### Calculated change in volume per atom and distance to the site's neighbours for point defects in crystals that contain tellurium

This brief covers 8 point defects in crystals that contain tellurium. For each, it gives change in volume per atom and distance to the site's neighbours. The values come from PET-OMat-S calculations run in UPET 0.3.1.

| crystal | crystal structure | defect | change in volume (%) | mean distance to neighbours (Å) |
|---|---|---|---|---|
| LaSbTe | P4/nmm | Pb-doped, cell of 24 atoms | 0.587 | 3.337 |
| ScInTe2 | R3m | Bi-doped, cell of 28 atoms | −0.196 | 3.061 |
| ZnTe | wurtzite | 25% Fe | −0.306 | 2.660 |
| InPbTe2 | R-3m | 7.14% Cl | 0.565 | 3.267 |
| PtTe | R-3m | Br-doped, +1% biaxial strain in the (0001) plane, cell of 28 atoms | 0.561 | 2.660 |
| SnPb4Te2S3 | Fmm2 | Sb-doped, cell of 30 atoms | 1.524 | 3.124 |
| PdTe2 | Pa-3 | 12.5% Br | −0.466 | 2.905 |
| Pt3Te4 | R-3m | Se-doped, cell of 28 atoms | −0.801 | 2.607 |

At the top of the change in volume per atom range is Sb-doped SnPb4Te2S3, with 1.524 %. At the bottom is Se-doped Pt3Te4, with −0.801 %. The change in volume per atom and the distance to the site's neighbours tend to rise together. Crystals with a larger change in volume per atom mostly have a larger distance to the site's neighbours. Br-doped PtTe and PdTe2 with 12.5% Br form an exception. Br-doped PtTe has a larger change in volume per atom (0.561 % against −0.466 %). Its distance to the site's neighbours is smaller all the same (2.660 Å against 2.905 Å).